## Sheets that contain gallium and their calculated band gap and electron affinity

The table below collects the band gap and electron affinity of 9 sheets that contain gallium, all of which were calculated at the LDA level with GPAW. All crystals were first relaxed at the PBE+D3(BJ) level, and these structures were then used throughout.

```
crystal                              form  band gap (eV)  electron affinity (eV)
AlGaCl6                      single layer           3.74                    4.35
Ga5InTe6                         2 layers           1.15                    3.77
GaAgBr4                          2 layers           1.07                    5.15
GaS                              4 layers           1.59                    4.29
GaInSeS     turned 180°, Se over a hollow           0.92                    4.92
LiGaCl4                      single layer           3.10                    4.86
GaSe        turned 180°, Se over a hollow           1.29                    4.14
GaTe                 parallel, Te over Te           1.01                    4.27
Li3AlGa2S6                       2 layers           2.13                    4.73
```

The largest electron affinity in the set belongs to GaAgBr4 (5.15 eV), and the smallest to Ga5InTe6 (3.77 eV). Knowing the electron affinity of a crystal in this set says little about its band gap, since the two vary without any evident pattern.